### Crystals that contain cadmium compared by band gaps

Given: the band gaps of 12 crystals that contain cadmium, as calculated with HSE06@PBE in GPAW. The structures had been relaxed beforehand with a different method, PBEsol. The mean atomic mass is not a calculated result. It follows from the formula.

<table>
<tr><th>crystal</th><th>mean atomic mass (u)</th><th>band gap (eV)</th></tr>
<tr><td>CdSnS2 (R-3m)</td><td>73.81</td><td>0.69</td></tr>
<tr><td>Cd3HgTe4 (P3m1)</td><td>131.03</td><td>0.86</td></tr>
<tr><td>Cd3HgTe4 (P-4m2)</td><td>131.03</td><td>1.04</td></tr>
<tr><td>Cd2SeS (R3m)</td><td>83.96</td><td>1.52</td></tr>
<tr><td>CdHgPBr (Pmm2)</td><td>105.97</td><td>1.68</td></tr>
<tr><td>CsRbCd2Br6 (Fm-3m)</td><td>92.26</td><td>1.80</td></tr>
<tr><td>Mg3Cd4Te6Se (Cm)</td><td>97.65</td><td>2.02</td></tr>
<tr><td>Cd2Ag2AsPO8 (Amm2)</td><td>48.17</td><td>2.18</td></tr>
<tr><td>Zn5CdSe3S3 (Cm)</td><td>64.37</td><td>2.51</td></tr>
<tr><td>MgZnCd2S4 (Pm)</td><td>55.34</td><td>2.75</td></tr>
<tr><td>CaMg2CdS4 (Cm)</td><td>41.17</td><td>3.54</td></tr>
<tr><td>Hf2ZnCdO6 (R3)</td><td>63.08</td><td>5.05</td></tr>
</table>

Of these, Hf2ZnCdO6 has the largest band gap (5.05 eV) and CdSnS2 the smallest band gap (0.69 eV). Crystals with a higher mean atomic mass mostly have a smaller band gap. Compare CdHgPBr and CdSnS2: CdHgPBr has the higher mean atomic mass (105.97 u, 73.81 u), but the larger band gap (1.68 eV, 0.69 eV). Averaged over the 3 crystals that contain zinc, the band gap is 3.44 eV, against 1.70 eV for the others.